Results for crystals of space group Pmm2: mean nearest-neighbour distance and density of states near the Fermi level

For 11 crystals of space group Pmm2, the table gives the mean nearest-neighbour distance and density of states near the Fermi level. These are calculated values, obtained with r2SCAN in VASP.

```json
[
  {"crystal": "Co2NiCu", "mean nearest-neighbour distance (Å)": 2.459, "DOS within 0.2 eV of the Fermi level (states/eV per atom)": 0.8},
  {"crystal": "Ti2VWSi4", "mean nearest-neighbour distance (Å)": 2.567, "DOS within 0.2 eV of the Fermi level (states/eV per atom)": 0.5},
  {"crystal": "Nb3Al2W3", "mean nearest-neighbour distance (Å)": 2.591, "DOS within 0.2 eV of the Fermi level (states/eV per atom)": 0.8},
  {"crystal": "ZrTiNb2Si4", "mean nearest-neighbour distance (Å)": 2.607, "DOS within 0.2 eV of the Fermi level (states/eV per atom)": 0.5},
  {"crystal": "Ta3Nb3Al2", "mean nearest-neighbour distance (Å)": 2.625, "DOS within 0.2 eV of the Fermi level (states/eV per atom)": 1.3},
  {"crystal": "CoCuAgSn", "mean nearest-neighbour distance (Å)": 2.626, "DOS within 0.2 eV of the Fermi level (states/eV per atom)": 0.4},
  {"crystal": "Ni2AgSn", "mean nearest-neighbour distance (Å)": 2.655, "DOS within 0.2 eV of the Fermi level (states/eV per atom)": 0.6},
  {"crystal": "YAl3Sb4", "mean nearest-neighbour distance (Å)": 2.724, "DOS within 0.2 eV of the Fermi level (states/eV per atom)": 0.3},
  {"crystal": "InCuAg2", "mean nearest-neighbour distance (Å)": 2.823, "DOS within 0.2 eV of the Fermi level (states/eV per atom)": 0.3},
  {"crystal": "HgSnTeSe", "mean nearest-neighbour distance (Å)": 2.839, "DOS within 0.2 eV of the Fermi level (states/eV per atom)": 0.2},
  {"crystal": "InAg5Sn2", "mean nearest-neighbour distance (Å)": 2.949, "DOS within 0.2 eV of the Fermi level (states/eV per atom)": 0.3}
]
```

The mean nearest-neighbour distance is largest for InAg5Sn2, with 2.949 Å, and smallest for Co2NiCu, with 2.459 Å. As a rule, the density of states near the Fermi level is lower where the mean nearest-neighbour distance is larger, with some exceptions. Compare Ta3Nb3Al2 and Ti2VWSi4. The mean nearest-neighbour distance is larger for Ta3Nb3Al2 (2.625 Å against 2.567 Å), but the density of states near the Fermi level of Ta3Nb3Al2 is higher (1.3 states/eV per atom against 0.5 states/eV per atom), contrary to the trend. The mean nearest-neighbour distance of ZrTiNb2Si4 (2.607 Å) is close to that of Ta3Nb3Al2 (2.625 Å), yet their density of states near the Fermi level differs clearly, at 0.5 states/eV per atom and 1.3 states/eV per atom. These calculations do not settle whether each crystal can be made. A few of them have so far been described only on paper.